### Point defects in crystals that contain gallium compared by distance to the site's neighbours, substitution energy and change in volume per atom

UPET calculations with PET-OMat-S give the distance to the site's neighbours, substitution energy and change in volume per atom of the 11 point defects in crystals that contain gallium listed here.

```
crystal     crystal structure                      defect  mean distance to neighbours (Å)  substitution energy (eV)  change in volume (%)
GaN                  wurtzite  Ti-doped, cell of 48 atoms                           1.9497                     -1.59                   0.3
Al2GaSb3                 P3m1  Cd-doped, cell of 24 atoms                           2.7955                      0.58                   1.3
AlGa3As2N2               P3m1  Si-doped, cell of 32 atoms                           2.3814                      0.90                  -0.9
Ga5As4P                    Cm  Si-doped, cell of 50 atoms                           2.3941                      1.02                  -0.2
GaAlAs2                   R3m  Si-doped, cell of 28 atoms                           2.4167                      1.27                  -0.2
GaSb              zinc blende  Ir-doped, cell of 32 atoms                           2.5678                      1.48                  -0.6
Al3Ga                    C2/m   B-doped, cell of 36 atoms                           2.8173                      1.75                  -0.5
Al3GaSb2P2              P-4m2   C-doped, cell of 32 atoms                           2.0449                      2.06                  -3.5
GaInO3               P6_3/mmc  Zn-doped, cell of 30 atoms                           2.0553                      2.32                   1.0
Ta3Ga2                 P4/mbm  Pb-doped, cell of 30 atoms                           2.8033                      2.94                   2.1
Al3Ga2InN6                 P1  Fe-doped, cell of 36 atoms                           2.0129                      4.02                   0.7
```

Here the distance to the site's neighbours does not follow the change in volume per atom in any evident way. B-doped Al3Ga has the largest distance to the site's neighbours (2.8173 Å), Ti-doped GaN the smallest (1.9497 Å). The mean distance to the site's neighbours is 2.1147 Å for the 3 crystals that contain nitrogen and 2.4869 Å for all others. All defects are neutral. Their energies are for atom exchange with the pure elements.